For 7 crystals that contain nickel, the elastic constant C44, Fermi velocity and elastic constant C11 were calculated with PBEsol using SIESTA, and the results are gathered in the following table.

```json
[
  {"crystal": "Ni3Pt", "structure": "Cu3Au type", "C44 (GPa)": 157, "mean Fermi velocity (×10⁵ m/s)": 2.418, "C11 (GPa)": 332.9},
  {"crystal": "Al2NiRu", "structure": "P4/mmm", "C44 (GPa)": 121, "mean Fermi velocity (×10⁵ m/s)": 5.252, "C11 (GPa)": 303.3},
  {"crystal": "InNi2Cu", "structure": "P4/mmm", "C44 (GPa)": 109, "mean Fermi velocity (×10⁵ m/s)": 4.191, "C11 (GPa)": 229.1},
  {"crystal": "NiSi2", "structure": "fluorite", "C44 (GPa)": 74, "mean Fermi velocity (×10⁵ m/s)": 6.796, "C11 (GPa)": 192.8},
  {"crystal": "InNiCuAg", "structure": "F-43m", "C44 (GPa)": 72, "mean Fermi velocity (×10⁵ m/s)": 8.107, "C11 (GPa)": 142.6},
  {"crystal": "Al3Ni", "structure": "Cu3Au type", "C44 (GPa)": 40, "mean Fermi velocity (×10⁵ m/s)": 7.053, "C11 (GPa)": 213.5},
  {"crystal": "NiCuAgBi", "structure": "F-43m", "C44 (GPa)": 0, "mean Fermi velocity (×10⁵ m/s)": 5.876, "C11 (GPa)": 114.0}
]
```

Looking across the table, the elastic constant C11 is mostly lower where the Fermi velocity is higher, even if this does not hold for every pair of crystals. An exception can be seen in Al3Ni compared with NiCuAgBi, since Al3Ni has a higher Fermi velocity (7.053 ×10⁵ m/s as opposed to 5.876 ×10⁵ m/s) but a higher elastic constant C11 (213.5 GPa as opposed to 114.0 GPa). Of all the crystals listed, InNiCuAg shows the highest Fermi velocity (8.107 ×10⁵ m/s), while the lowest Fermi velocity belongs to Ni3Pt (2.418 ×10⁵ m/s).